For each of 7 films with (010) faces, the band gap, electron affinity and ionisation energy were calculated with r2SCAN in VASP and entered in the table below. Before these calculations, all structures were relaxed with PBE.

```
crystal         crystal structure   film  band gap (eV)  electron affinity (eV)  ionisation energy (eV)
SiGeO4(010)              P2_12_12  9.4 Å          3.685                     4.1                    7.82
ScInS3(010)                    Cm  7.6 Å          1.862                     4.8                    6.69
GaAlN2(010)                    Cm  7.9 Å          2.542                     3.4                    5.95
Al2CO(010)                   Ima2  7.8 Å          0.905                     3.4                    4.31
Li2ZrO3(010)                 C2/c  4.5 Å          2.198                     2.7                    4.93
SnPb2SeS2(010)                 Cm  4.3 Å          1.687                     3.2                    4.84
TaNbO5(010)                    Cm  5.8 Å          2.832                     3.7                    6.53
```

The band gap ranges from 0.905 eV for Al2CO(010) to 3.685 eV for SiGeO4(010). The ionisation energy and the band gap broadly go together: crystals whose ionisation energy is higher mostly have a larger band gap. An exception is ScInS3(010): its ionisation energy is higher than that of GaAlN2(010) (6.69 eV against 5.95 eV), yet its band gap is smaller (1.862 eV against 2.542 eV).